Defect formation energy and maximum shift of a host atom for a set of point defects in crystals that contain silicon

Set out below are the defect formation energy and maximum shift of a host atom of 15 point defects in crystals that contain silicon. Every value was calculated with UPET, using PET-OMat-S+D3(BJ).

| crystal | crystal structure | defect | defect formation energy (eV) | max. shift of a host atom (Å) |
|---|---|---|---|---|
| NaAlSi2O6 | C2/c | Si vacancy, cell of 39 atoms | 15.01 | 0.3 |
| Si5SnC6 | P3m1 | Si vacancy (site 3 of 5), cell of 47 atoms | 7.06 | 0.2 |
| Si2SnC3 | Cm | Si vacancy (site 1 of 4), cell of 23 atoms | 6.53 | 0.9 |
| Si7SnC8 | Pm | Si vacancy (site 5 of 7), cell of 31 atoms | 6.53 | 0.8 |
| Si2GeN4 | Pm | N vacancy (site 4 of 8), cell of 27 atoms | 5.18 | 0.1 |
| MgSiP2 | I-42d | Si vacancy, cell of 31 atoms | 4.12 | 1.4 |
| Si5GeN8 | Pm | N vacancy (site 2 of 8), cell of 27 atoms | 4.11 | 0.3 |
| ZrBeSi | Cmcm | Si vacancy, +0.75% biaxial strain in the (10-10) plane, cell of 23 atoms | 3.70 | 0.1 |
| ZnSiN2 | P3m1 | Si interstitial, cell of 37 atoms | 3.69 | 1.3 |
| SiSe2 | P2_1/c | Si vacancy (site 1 of 2), cell of 23 atoms | 2.20 | 1.2 |
| BaSi2 | P4_332 | Ag interstitial, cell of 49 atoms | 1.98 | 1.7 |
| TiSiC2 | P6_3mc | C vacancy (next to 3 Si and 1 Ti), cell of 31 atoms | 1.50 | 0.3 |
| K6Si2O7 | P2_1/c | H interstitial, cell of 31 atoms | 1.48 | 0.3 |
| ZrPtSi | half-Heusler | Li interstitial, cell of 25 atoms | −0.32 | 0.1 |
| SiGeO4 | I4_1md | Si-on-Ge antisite, cell of 48 atoms | −3.02 | 0.1 |

At 15.01 eV, the defect formation energy of the Si vacancy in NaAlSi2O6 is the highest in the table, whereas that of the Si-on-Ge antisite in SiGeO4, at −3.02 eV, is the lowest. One looks in vain here for a systematic link between the maximum shift of a host atom and the defect formation energy.

Only neutral defects are considered here, and their energies assume that atoms are exchanged with the pure elements.